## Elastic constant C44, maximum zone-centre phonon frequency without LO shift, elastic constant C13 and elastic constant C33 for crystals that contain oxygen

The table below lists the elastic constant C44, maximum zone-centre phonon frequency without LO shift, elastic constant C13 and elastic constant C33 of 13 crystals that contain oxygen, calculated with SevenNet-l3i5 in SevenNet 0.13.0.

| crystal | structure | C44 (GPa) | max. phonon at Γ, no LO shift (cm⁻¹) | C13 (GPa) | C33 (GPa) |
|---|---|---|---|---|---|
| Ti2SnPb3O9 | P4mm | 4.33 | 884 | 47.87 | 47.7 |
| Na2PbO2 | I4/mmm | 11.07 | 438 | 11.19 | 103.8 |
| AlInCd3O6 | R3m | 19.70 | 663 | 104.42 | 240.0 |
| MgPbSb4O12 | P-31m | 38.69 | 649 | 51.92 | 107.7 |
| YAlO3 | P3m1 | 39.57 | 744 | 49.61 | 59.2 |
| Ca2LaRuO6 | R-3 | 46.13 | 659 | 67.95 | 166.6 |
| AlNO4 | P3_221 | 46.52 | 1092 | 51.42 | 161.4 |
| Ti6NO | P-31c | 65.26 | 488 | 102.22 | 249.8 |
| NaTi2BiO6 | P4/mmm | 68.12 | 769 | 130.74 | 307.8 |
| Sr3Zr2SnO9 | P4/mmm | 70.91 | 743 | 74.13 | 303.7 |
| LuGa2BiO6 | P-3m1 | 90.05 | 662 | 140.33 | 221.5 |
| Al3InO6 | R3 | 94.51 | 694 | 104.40 | 333.2 |
| LaAl2BiO6 | P4/mmm | 137.86 | 681 | 148.94 | 323.5 |

Within this table, knowing the elastic constant C44 of a crystal tells one little about its maximum zone-centre phonon frequency without LO shift. The highest maximum zone-centre phonon frequency without LO shift in the table belongs to AlNO4 (1092 cm⁻¹), and the lowest to Na2PbO2 (438 cm⁻¹).